# Electron affinity, band gap and mean nearest-neighbour distance of films that contain chlorine

The values in this table were calculated, not taken from elsewhere: electron affinity, band gap and mean nearest-neighbour distance for 12 films that contain chlorine, from PBE runs in VASP.

| crystal | crystal structure | film | electron affinity (eV) | band gap (eV) | mean nearest-neighbour distance (Å) |
|---|---|---|---|---|---|
| CsRbICl(11-20) | R3m | 7.7 Å | 1.722 | 3.3 | 3.42 |
| CsTl2Cl3(001) | – | 11 Å, Tl at the surface | 2.785 | 3.4 | 3.27 |
| K4NaCl5(11-20) | R-3m | 4.4 Å | 1.576 | 4.5 | 2.90 |
| Cs2TeCl6(111) | Fm-3m | 18.7 Å | 3.359 | 2.8 | 2.84 |
| AgCl(001) | rock salt | 16.9 Å | 4.520 | 1.0 | 2.78 |
| GdCl3(0001) | P6_3/m | 6.1 Å | 5.829 | 1.3 | 2.72 |
| BaSrCl2F2(110) | Imma | 4.3 Å | 1.956 | 5.5 | 2.62 |
| Cs2LiCl3(110) | Cmcm | 4.2 Å | 1.407 | 4.5 | 2.62 |
| Rb2TiCl6(111) | Fm-3m | 5.9 Å | 4.466 | 2.3 | 2.60 |
| CaClF(11-20) | P6_3/mmc | 7.8 Å | 1.761 | 5.3 | 2.43 |
| LiCuCl2(11-20) | P3m1 | 7.8 Å | 2.902 | 2.4 | 2.28 |
| NaLiCl2O8(010) | Amm2 | 10.2 Å | 2.319 | 5.3 | 1.58 |

Crystals with a larger band gap mostly had a smaller electron affinity. One exception was BaSrCl2F2(110): its band gap was larger than that of Cs2LiCl3(110) (5.5 eV against 4.5 eV), yet its electron affinity was larger (1.956 eV against 1.407 eV). I found a further exception in NaLiCl2O8(010) compared with CsRbICl(11-20). The band gap of NaLiCl2O8(010) was larger (5.3 eV vs. 3.3 eV), but the electron affinity of NaLiCl2O8(010) was larger (2.319 eV vs. 1.722 eV). The smallest electron affinity belonged to Cs2LiCl3(110) (1.407 eV) and the largest electron affinity to GdCl3(0001) (5.829 eV).